Crystals that contain magnesium: minimum direct gap and effective electron mass

The table lists the minimum direct gap and effective electron mass of 8 crystals that contain magnesium, all calculated with PBE+D3 in SIESTA 5.4.2. Structures used here come from an earlier relaxation with PBE.

| crystal | structure | minimum direct gap (eV) | electron mass (mₑ) |
|---|---|---|---|
| MgZn2CdO4 | R3m | 0.6 | 0.166 |
| Mg3Zn3Cd2O8 | P3m1 | 0.7 | 0.190 |
| MgZn5O6 | Cm | 1.3 | 0.196 |
| MgZn2CdTe4 | Pm | 1.3 | 0.101 |
| Mg3B2Se6 | Pnnm | 1.5 | 0.634 |
| Mg3B2S6 | Pnnm | 1.9 | 0.698 |
| Mg2SiSnN4 | I-4 | 2.4 | 0.247 |
| Mg4CdO5 | Immm | 2.6 | 0.297 |

Of all entries, Mg3B2S6 shows the largest effective electron mass and MgZn2CdTe4 the smallest, with 0.698 mₑ and 0.101 mₑ respectively. In general, a larger effective electron mass goes with a larger minimum direct gap in this table. An exception is Mg3B2Se6 against Mg2SiSnN4: Mg3B2Se6 has the larger effective electron mass of the two (0.634 mₑ against 0.247 mₑ), yet its minimum direct gap of 1.5 eV is smaller than that of Mg2SiSnN4 (2.4 eV). On average, the effective electron mass is 0.163 mₑ for the 4 crystals that contain zinc and 0.469 mₑ for the rest.